For 19 crystals that contain indium, the following table gives the mean nearest-neighbour distance, formation energy and density as calculated with PBEsol in VASP. The mean atomic mass is not a result of the calculations. It follows directly from the formula.

```
crystal               mean nearest-neighbour distance (Å)  mean atomic mass (u)  formation energy (eV/atom)  density (g/cm³)
Na2Li2VInO6 (Cm)                                    1.852                 26.80                     -1.9538            3.099
MgTiAlInN4 (P3m1)                                   2.001                 33.75                     -0.8263            4.666
ScAl2InN4 (P4mm)                                    2.015                 33.72                     -1.0407            5.437
LiInSn2O6 (R3)                                      2.057                 45.52                     -1.7899            6.309
Al2InN3 (C2/m)                                      2.076                 35.13                     -0.7007            5.920
Sc6Al3Ga2InN12 (P-1)                                2.131                 32.21                     -1.3262            5.179
ScInSeO2 (P2/m)                                     2.169                 54.15                     -1.7488            5.392
Sc2AlInN4 (Fmmm)                                    2.176                 35.97                     -1.2255            5.467
In5Sb2AsN2 (C2)                                     2.354                 92.06                      0.0554            6.359
AlIn2BAs4 (P3m1)                                    2.389                 70.89                      0.0432            5.092
AlGa2In3P6 (C2)                                     2.417                 58.06                     -0.3126            4.253
AlGaIn2As2P2 (Fmm2)                                 2.449                 67.27                     -0.2922            4.657
Al3InSb2As2 (Pm)                                    2.535                 73.64                     -0.2099            4.498
AlIn4As4P (Imm2)                                    2.539                 81.69                     -0.2407            5.129
In5As2P3 (R3m)                                      2.564                 81.69                     -0.1928            5.118
Y2GaInSe6 (P-6m2)                                   2.649                 83.62                     -1.0533            5.154
GaInHgTe4 (Ama2)                                    2.701                127.93                     -0.2295            6.442
Al3In (Cu3Au type)                                  2.976                 48.94                      0.1338            4.359
In3Cu (I4/mmm)                                      3.096                102.00                      0.1755            8.062
```

No crystal here goes above the mean nearest-neighbour distance of In3Cu, which is 3.096 Å, or below that of Na2Li2VInO6, which is 1.852 Å. As a rule of thumb, the mean atomic mass tends to be higher where the mean nearest-neighbour distance is larger. There are exceptions. Not all crystals follow this pattern. The mean nearest-neighbour distance is larger for Al3In (2.976 Å) than for In5Sb2AsN2 (2.354 Å), whereas the mean atomic mass of Al3In (48.94 u) is lower than that of In5Sb2AsN2 (92.06 u).